A look at the densities of states near the Fermi level of crystals that contain carbon

For this comparison I took 12 crystals that contain carbon and calculated their densities of states near the Fermi level with WC, using Quantum ESPRESSO 7.5. All structures were first relaxed with r2SCAN, and the calculations start from those. No calculation lies behind the mean atomic mass. The formula fixes it.

| crystal | DOS within 0.2 eV of the Fermi level (states/eV per atom) | mean atomic mass (u) |
|---|---|---|
| Si5GeC4 (Imm2) | 0.08 | 26.11 |
| Si4GeSnC4 (P3m1) | 0.13 | 35.17 |
| Na4SrCS (P-6m2) | 0.22 | 31.95 |
| Si3Ge2PbC2 (Cmm2) | 0.27 | 57.59 |
| Zr3NbC4 (R-3m) | 0.27 | 51.83 |
| Si2SnPbC2 (Imm2) | 0.28 | 67.68 |
| Sr3Hf3In2C2 (P-4m2) | 0.35 | 105.20 |
| SiPb2C (Cm) | 0.36 | 113.62 |
| NbSi2C3 (I-4m2) | 0.43 | 30.85 |
| TiRuCN (P6_3mc) | 0.44 | 43.74 |
| TiMoSiC3 (P3m1) | 0.44 | 34.66 |
| Co2C (Pnnm) | 0.93 | 43.29 |

The density of states near the Fermi level tells me little about the mean atomic mass here. The two do not seem to be related in any clear way. The highest density of states near the Fermi level in the table belongs to Co2C, at 0.93 states/eV per atom, and the lowest to Si5GeC4, at 0.08 states/eV per atom. If I separate the 3 crystals that contain germanium from the others, their mean density of states near the Fermi level comes to 0.16 states/eV per atom, compared with 0.41 states/eV per atom.